Below you'll find 17 point defects in crystals that contain oxygen with their maximum shift of a host atom and gap between filled and empty levels. These are calculated values. The method was PBEsol, run in Quantum ESPRESSO.

<table>
<tr><th>crystal</th><th>crystal structure</th><th>defect</th><th>max. shift of a host atom (Å)</th><th>gap between filled and empty levels (eV)</th></tr>
<tr><td>Mg2SiGeO6</td><td>R3</td><td>Mg-on-Ge antisite, cell of 40 atoms</td><td>0.17</td><td>0.000</td></tr>
<tr><td>AlGa2InO6</td><td>Cm</td><td>O vacancy (next to 1 Ga and 2 In), cell of 29 atoms</td><td>0.38</td><td>2.565</td></tr>
<tr><td>ScGaO3</td><td>R3c</td><td>Li interstitial, cell of 41 atoms</td><td>0.36</td><td>0.000</td></tr>
<tr><td>In2O3</td><td>Ia-3</td><td>H interstitial, cell of 41 atoms</td><td>0.35</td><td>0.000</td></tr>
<tr><td>Al2GaInO6</td><td>R3</td><td>Al vacancy (site 1 of 2), cell of 39 atoms</td><td>0.38</td><td>0.000</td></tr>
<tr><td>MgZn3O4</td><td>P3m1</td><td>O vacancy (site 2 of 4), cell of 31 atoms</td><td>0.16</td><td>1.111</td></tr>
<tr><td>SiGeO4</td><td>C222_1</td><td>O interstitial, cell of 25 atoms</td><td>0.88</td><td>3.499</td></tr>
<tr><td>Al2O3</td><td>C2/m</td><td>Al vacancy (4-fold site), cell of 29 atoms</td><td>0.14</td><td>0.127</td></tr>
<tr><td>NbGaO4</td><td>Pmc2_1</td><td>O vacancy (site 2 of 4), cell of 23 atoms</td><td>0.30</td><td>0.752</td></tr>
<tr><td>Ta3NbO10</td><td>P1</td><td>O vacancy (site 1 of 10), cell of 27 atoms</td><td>0.20</td><td>0.629</td></tr>
<tr><td>SrTiO3</td><td>R3m</td><td>Ti vacancy, cell of 34 atoms</td><td>0.20</td><td>0.000</td></tr>
<tr><td>MgZn2O3</td><td>P-3m1</td><td>Mg-on-Zn antisite, +3% biaxial strain in the (0001) plane, cell of 24 atoms</td><td>0.03</td><td>1.873</td></tr>
<tr><td>WO3</td><td>P-42_1m</td><td>W vacancy, cell of 31 atoms</td><td>2.32</td><td>0.129</td></tr>
<tr><td>AlInO3</td><td>P6_3/mmc</td><td>In-on-Al antisite, cell of 30 atoms</td><td>0.20</td><td>2.185</td></tr>
<tr><td>WMoO6</td><td>P4/n</td><td>Mo-on-W antisite, cell of 32 atoms</td><td>0.02</td><td>0.670</td></tr>
<tr><td>AgAuO</td><td>Cmme</td><td>O vacancy, cell of 23 atoms</td><td>0.54</td><td>0.809</td></tr>
<tr><td>LaYAl2O6</td><td>Imm2</td><td>Y vacancy, cell of 39 atoms</td><td>0.28</td><td>0.000</td></tr>
</table>

The maximum shift of a host atom ranges from 0.02 Å for the Mo-on-W antisite in WMoO6 to 2.32 Å for the W vacancy in WO3. In this set, the gap between filled and empty levels doesn't follow the maximum shift of a host atom in any clear direction.